Shear modulus and Debye temperature of crystals that contain gallium

This table holds shear modulus and Debye temperature for 15 crystals that contain gallium. The values come from SevenNet-l3i5 calculations run in SevenNet 0.13.0.

| crystal | structure | shear modulus (GPa) | elastic Debye temperature (K) |
|---|---|---|---|
| ScGa3O6 | R3 | 73 | 554.78 |
| Ga4InAs5 | Imm2 | 28 | 267.70 |
| AlGa2InSb4 | Cm | 16 | 189.06 |
| GaSb | zinc blende | 17 | 189.00 |
| ScAlGa2O6 | Cm | 70 | 582.55 |
| MgGa3InCdO8 | R3m | 56 | 451.16 |
| AlGa4SbP4 | Cm | 36 | 349.01 |
| Sc2GaInS6 | Cm | 20 | 282.72 |
| AlGaS3 | R-3 | 27 | 355.18 |
| Sc3Al4GaO12 | R3 | 97 | 741.46 |
| BaSr5GaBiO2 | P4/mmm | 16 | 192.06 |
| GaRu3 | P6_3/mmc | 11 | 139.70 |
| AlGaCu2O4 | P2/m | 62 | 505.97 |
| Sc2GaInO6 | P-3m1 | 42 | 424.78 |
| AlGaAu | half-Heusler | 10 | 135.86 |

The highest shear modulus in the table belongs to Sc3Al4GaO12, at 97 GPa. At the other end is AlGaAu, with 10 GPa. Crystals with a higher shear modulus mostly have a higher Debye temperature as well. GaSb and BaSr5GaBiO2 go against this. The shear modulus is 17 GPa for GaSb and 16 GPa for BaSr5GaBiO2, while the Debye temperature is 189.00 K for GaSb and 192.06 K for BaSr5GaBiO2, so GaSb has the lower Debye temperature despite its higher shear modulus. Of the crystals in the table, 7 contain oxygen. Their mean shear modulus is 59 GPa, and that of the others is 21 GPa.